For 17 crystals that contain scandium, the elastic constant C33 and density were computed at the SevenNet-l3i5 level with SevenNet 0.13.0. The values are given in the table.

\begin{tabular}{lrrr}
\hline
crystal & structure & C33 (GPa) & density (g/cm³) \\
\hline
ScTaFeRu & P4mm & 135.30 & 10.25 \\
La2ScIn9 & P-3m1 & 72.54 & 7.17 \\
ScVCu2 & P4/mmm & 155.51 & 6.02 \\
ScTaO4 & I-4m2 & 194.69 & 5.93 \\
ScNbC2 & R-3m & 397.58 & 5.63 \\
ScAgO2 & R-3m & 310.76 & 5.40 \\
CaSc2HfO6 & R3 & 205.57 & 5.27 \\
MgScGa3CdO8 & R3m & 263.05 & 5.23 \\
ScFe2RuO6 & R3 & 207.82 & 5.19 \\
ScAlSb2 & P4/mmm & 107.36 & 5.18 \\
Sc2CoGeN4 & P-6m2 & 204.92 & 4.76 \\
ScAlCu2O4 & P-3m1 & 465.78 & 4.70 \\
Y2ScAlO6 & P-6m2 & 236.83 & 4.42 \\
Sc2ZnSi & P4/mmm & 107.73 & 4.27 \\
CaSc2SnO6 & R-3 & 199.07 & 4.21 \\
ScBN2 & R3m & 385.98 & 3.44 \\
BaSc2Si2O8 & P-3 & 92.76 & 3.07 \\
\hline
\end{tabular}

The density ranged from 3.07 g/cm³ for BaSc2Si2O8 to 10.25 g/cm³ for ScTaFeRu. Within this set of crystals, the density showed no clear dependence on the elastic constant C33.